# Values of band gap, lattice parameter a and density calculated for crystals of space group P4/mmm that contain oxygen

The table lists the calculated band gap, lattice parameter a and density of 7 crystals of space group P4/mmm that contain oxygen. All values were obtained with OFR2 in VASP 6.6.1.

| crystal | band gap (eV) | a (Å) | density (g/cm³) |
|---|---|---|---|
| KSrHf2O6 | 0.00 | 5.815 | 6.93 |
| KSrNb2O6 | 0.00 | 5.664 | 5.28 |
| KSrTi2O6 | 0.00 | 5.527 | 4.43 |
| KSrZr2O6 | 0.00 | 5.876 | 4.70 |
| LuAl2BiO6 | 2.91 | 5.243 | 8.72 |
| LuYAl2O6 | 3.04 | 5.183 | 6.98 |
| LaLuAl2O6 | 3.31 | 5.259 | 7.52 |

The lattice parameter a is largest for KSrZr2O6 (5.876 Å) and smallest for LuYAl2O6 (5.183 Å). In general, a larger lattice parameter a is accompanied by a smaller band gap. An exception to this trend is LaLuAl2O6: its lattice parameter a is larger than that of LuAl2BiO6 (5.259 Å vs 5.243 Å), yet its band gap is larger (3.31 eV vs 2.91 eV).